**Films that contain silicon: calculated electron affinity, minimum direct gap and ionisation energy**

For 11 films that contain silicon, the electron affinity, minimum direct gap and ionisation energy were calculated with PBEsol using GPAW, and the values are given below. The crystal structures had been relaxed with PBE before these calculations were made.

| crystal | crystal structure | film | electron affinity (eV) | minimum direct gap (eV) | ionisation energy (eV) |
|---|---|---|---|---|---|
| Si2GeC(100) | Pmn2_1 | 6.9 Å | 4.47 | 0.73 | 4.811 |
| CdSiAs2(110) | I-42d | 8.5 Å | 4.32 | 0.85 | 5.140 |
| Al4SiC2(11-20) | – | 7 Å, Si at the surface | 3.86 | 0.56 | 4.142 |
| SiO2(010) | Pna2_1 | 14.2 Å | 3.81 | 4.08 | 7.853 |
| SiGeSn2(11-20) | R3m | 6.5 Å, H-capped | 3.64 | 1.37 | 4.732 |
| SiC(110) | zinc blende | 20.1 Å, H-capped | 3.50 | 1.52 | 4.954 |
| SiSn(110) | zinc blende | 8.6 Å, H-capped | 3.49 | 1.18 | 4.593 |
| Si2GeSn(11-20) | P3m1 | 8.2 Å, H-capped | 3.42 | 1.42 | 4.661 |
| Si3Ge(11-20) | P3m1 | 15.6 Å, H-capped | 3.38 | 1.27 | 4.309 |
| Si5Ge(100) | Imm2 | 3.9 Å, H-capped | 2.89 | 2.11 | 5.002 |
| LiSi2N3(110) | Cmc2_1 | 13.8 Å | 1.87 | 3.87 | 5.565 |

The largest minimum direct gap in the table is found for SiO2(010) (4.08 eV), the smallest for Al4SiC2(11-20) (0.56 eV). Where the minimum direct gap is larger, the ionisation energy is mostly higher too. An exception is found in Si2GeSn(11-20) and CdSiAs2(110): the minimum direct gap of Si2GeSn(11-20) is larger (1.42 eV against 0.85 eV), yet its ionisation energy is lower (4.661 eV against 5.140 eV). Si3Ge(11-20) and Si2GeC(100) also depart from the tendency. Although a larger minimum direct gap is obtained for Si3Ge(11-20) (1.27 eV, compared with 0.73 eV for Si2GeC(100)), its ionisation energy of 4.309 eV is lower than the 4.811 eV found for Si2GeC(100).